Calculated mean nearest-neighbour distance and surface energy for films that contain hafnium

The table covers 19 films that contain hafnium. Its columns give the mean nearest-neighbour distance and surface energy, computed with MACE-MPA-0 in MACE.

```
crystal         crystal structure    film  mean nearest-neighbour distance (Å)  surface energy (J/m²)
HfTa2O6(100)               I4/mmm   5.3 Å                                2.072                    1.1
HfAl3(100)                 I4/mmm   6.0 Å                                2.809                    1.7
HfTiSiGe(010)                  Pm   5.5 Å                                2.558                    1.7
HfTi2C3(10-10)              P-3m1  10.9 Å                                2.095                    3.7
HfTiO4(100)                  C2/m  12.1 Å                                1.925                    0.7
HfPtSi(001)                  Pnma  11.2 Å                                2.553                    2.1
Hf2CN(010)                   Pmmn   6.8 Å                                2.245                    1.8
HfTiSi4(110)                 F222   8.5 Å                                2.531                    2.0
Zr3Hf2N5(100)                C2/m   4.6 Å                                2.082                    2.5
HfW(100)                     Cmmm   8.3 Å                                2.775                    2.1
HfCo(110)               CsCl type  11.0 Å                                2.637                    1.6
Hf2Si(101)                 I4/mcm  10.0 Å                                2.703                    2.0
HfNiGe2(100)               Pmn2_1   5.8 Å                                2.517                    1.3
Hf3WO8(010)                  Cmmm   6.9 Å                                2.001                    0.8
Hf2CuPt(110)               P4/mmm   7.0 Å                                2.784                    1.5
ZrHf2C3(10-10)              P-3m1   8.6 Å                                2.199                    3.6
HfNbC2(11-20)                R-3m   8.0 Å                                2.176                    2.9
Zr2HfN3(001)               I4/mmm  20.6 Å                                2.237                    1.4
HfN(001)                rock salt   4.5 Å                                2.137                    1.3
```

The surface energy ranges from 0.7 J/m² for HfTiO4(100) to 3.7 J/m² for HfTi2C3(10-10). Do not look for a pattern between surface energy and mean nearest-neighbour distance here. The table shows none.